Elastic constant C13 and transverse speed of sound of crystals that contain tellurium

We calculated the elastic constant C13 and transverse speed of sound of 17 crystals that contain tellurium. The method was PET-OMAD-S, and the program was UPET.

```
crystal,structure,C13 (GPa),transverse speed of sound (km/s)
PdPtTe2,R3m,56.1,1.16
Cd4TeS3,R-3m,55.1,2.12
Cd5Te2SeS2,I-4m2,43.3,1.65
Zn4Te3Se,P-4m2,41.2,2.05
InCuTeS,R3m,39.7,1.64
CdPb2Te2S,P-3m1,38.0,1.60
SnTe,R3m,37.2,1.81
ZnCd3TeSe3,P3m1,34.8,1.67
Zn3SnTe4,P4/mmm,31.0,1.71
ZnCd4Te5,R3m,27.8,1.62
HgCdTe2,P6_3mc,27.5,1.22
InAuTe2,R3m,27.4,1.28
Mg3Te2Se,P3m1,25.6,1.74
HgTe,wurtzite,25.3,1.13
AlGaCdTe4,I-4,24.1,1.77
MgGeTeSe,P4/mmm,20.3,2.53
RbLuTe2,R-3m,20.1,1.58
```

PdPtTe2 has the highest elastic constant C13 in the table, 56.1 GPa. RbLuTe2 has the lowest, 20.1 GPa. We see no clear link between the transverse speed of sound and the elastic constant C13 in these data.

The mean elastic constant C13 is 44.0 GPa for the 4 crystals that contain sulfur, and 30.6 GPa for the rest. Compare Cd5Te2SeS2 with ZnCd4Te5. Their transverse speed of sound is close, 1.65 km/s and 1.62 km/s. But the elastic constant C13 is 43.3 GPa for Cd5Te2SeS2 and 27.8 GPa for ZnCd4Te5.